The following table holds calculated values. It gives the mean nearest-neighbour distance, maximum zone-centre phonon frequency without LO shift and formation energy for 11 crystals of space group P-6m2. The calculations used PET-MAD-S 1.6 in UPET. The formula of each crystal gives its mean atomic mass. No calculation is involved in that value.

| crystal | mean nearest-neighbour distance (Å) | max. phonon at Γ, no LO shift (cm⁻¹) | formation energy (eV/atom) | mean atomic mass (u) |
|---|---|---|---|---|
| TiTa2CN2 | 2.20 | 615.74 | -1.16 | 74.97 |
| La2TiS2N2 | 2.42 | 486.71 | -1.51 | 59.69 |
| TaMo3As4 | 2.57 | 270.39 | -0.35 | 96.06 |
| KPb2PCl2 | 3.01 | 237.19 | -1.09 | 92.56 |
| ZrW9 | 2.77 | 210.15 | 0.60 | 174.58 |
| KSr2AsBr2 | 3.21 | 192.48 | -1.87 | 74.84 |
| La2HfS2N2 | 2.48 | 508.11 | -1.70 | 78.35 |
| Ta4NbP5 | 2.53 | 416.97 | -1.03 | 97.16 |
| InCu2Sb | 2.60 | 218.78 | -0.03 | 90.92 |
| KSr2AsCl2 | 3.13 | 206.50 | -1.97 | 60.03 |
| KSr2AsI2 | 3.31 | 172.55 | -1.69 | 90.51 |

In most cases, the crystal with the larger mean nearest-neighbour distance has the lower maximum zone-centre phonon frequency without LO shift. KPb2PCl2 and ZrW9 go against this tendency. The mean nearest-neighbour distance of KPb2PCl2 is larger, at 3.01 Å against 2.77 Å. Yet its maximum zone-centre phonon frequency without LO shift is higher, at 237.19 cm⁻¹ against 210.15 cm⁻¹. In the series KSr2AsCl2 206.50 cm⁻¹, KSr2AsBr2 192.48 cm⁻¹, KSr2AsI2 172.55 cm⁻¹, one element is replaced by the next one down its group. The maximum zone-centre phonon frequency without LO shift decreases with each step. TiTa2CN2 has the highest maximum zone-centre phonon frequency without LO shift in the table, at 615.74 cm⁻¹. KSr2AsI2 has the lowest, at 172.55 cm⁻¹. Consider the 3 crystals that contain nitrogen. Their maximum zone-centre phonon frequency without LO shift has a mean of 536.85 cm⁻¹. The other crystals have a mean maximum zone-centre phonon frequency without LO shift of 240.63 cm⁻¹.